## Density of states near the Fermi level, work function, surface energy and mean nearest-neighbour distance of films that contain niobium

The following table gives calculated values of density of states near the Fermi level, work function, surface energy and mean nearest-neighbour distance for 11 films that contain niobium. All calculations used r2SCAN and were run in VASP 6.6.1.

| crystal | crystal structure | film | DOS within 0.2 eV of the Fermi level (states/eV per atom) | work function (eV) | surface energy (J/m²) | mean nearest-neighbour distance (Å) |
|---|---|---|---|---|---|---|
| Zr2NbCN2(010) | Imm2 | 6.8 Å | 0.3 | 2.700 | 1.517 | 2.199 |
| Ta2NbP3(10-10) | P-62m | 9.9 Å | 0.3 | 4.286 | 2.657 | 2.491 |
| TaNb2Al9(001) | Immm | 17.2 Å | 0.3 | 4.362 | 2.134 | 2.696 |
| Ta2NbC3(001) | Cmcm | 6.7 Å | 0.3 | 3.469 | 1.627 | 2.157 |
| KLaNb2O6(100) | I-42m | 8.5 Å | 0.3 | 2.789 | 1.322 | 2.079 |
| TiNbO4(100) | Cmmm | 6.6 Å | 0.4 | 4.654 | 0.695 | 1.899 |
| ZrNb2CN2(010) | Immm | 4.5 Å | 0.4 | 2.802 | 1.423 | 2.158 |
| TiNbSi2Ge2(100) | C2 | 6.4 Å | 0.5 | 4.266 | 1.802 | 2.569 |
| TaNbAsP(010) | Imm2 | 8.5 Å | 0.6 | 4.679 | 2.698 | 2.520 |
| Nb2MoSi6(001) | C222 | 6.5 Å | 0.9 | 3.912 | 2.286 | 2.554 |
| NbW4(110) | I4/mmm | 4.5 Å | 1.1 | 4.567 | 3.221 | 2.591 |

As a rule, though not without exception, a crystal with a higher surface energy also has a larger mean nearest-neighbour distance. The trend does not hold for every pair. Ta2NbP3(10-10) has the higher surface energy (2.657 J/m² against 1.802 J/m²), yet its mean nearest-neighbour distance is smaller than that of TiNbSi2Ge2(100) (2.491 Å against 2.569 Å). Likewise, TaNbAsP(010) has a higher surface energy than TaNb2Al9(001), 2.698 J/m² against 2.134 J/m², while the mean nearest-neighbour distance of TaNbAsP(010) is smaller than that of TaNb2Al9(001), 2.520 Å against 2.696 Å.